Calculations with G0W0@PBE in ABINIT 10.8.3 supplied the minimum direct gaps for the 11 crystals of space group P3m1 listed here. Before these calculations, the structures were relaxed with a different method, PBEsol. The column for mean atomic mass stands apart from the others, since it is obtained from the formula alone.

| crystal | mean atomic mass (u) | minimum direct gap (eV) |
|---|---|---|
| ScAlN2 | 24.99 | 4.37 |
| MgZnO2 | 30.42 | 3.40 |
| ScGaN2 | 35.67 | 3.01 |
| ScBN2 | 20.95 | 2.98 |
| MgPbSeS | 85.63 | 2.68 |
| YScGaN3 | 40.93 | 2.65 |
| AlInP2 | 50.94 | 2.41 |
| Ga2AsP | 61.34 | 1.41 |
| Ga2InAsP2 | 65.19 | 1.13 |
| Cd2HgS3 | 86.93 | 0.97 |
| HgPbSe2 | 141.43 | 0.93 |

Among these crystals, ScAlN2 has the largest minimum direct gap, at 4.37 eV, and HgPbSe2 the smallest, at 0.93 eV. A larger minimum direct gap usually goes along with a lower mean atomic mass, although the pattern is not strict.

The trend fails for MgZnO2 against ScBN2: MgZnO2 leads in minimum direct gap (3.40 eV against 2.98 eV), but its mean atomic mass is higher (30.42 u against 20.95 u). A further departure from the trend concerns MgPbSeS and AlInP2. Although the minimum direct gap of MgPbSeS is larger, at 2.68 eV compared with 2.41 eV, its mean atomic mass is higher, with 85.63 u against 50.94 u for AlInP2.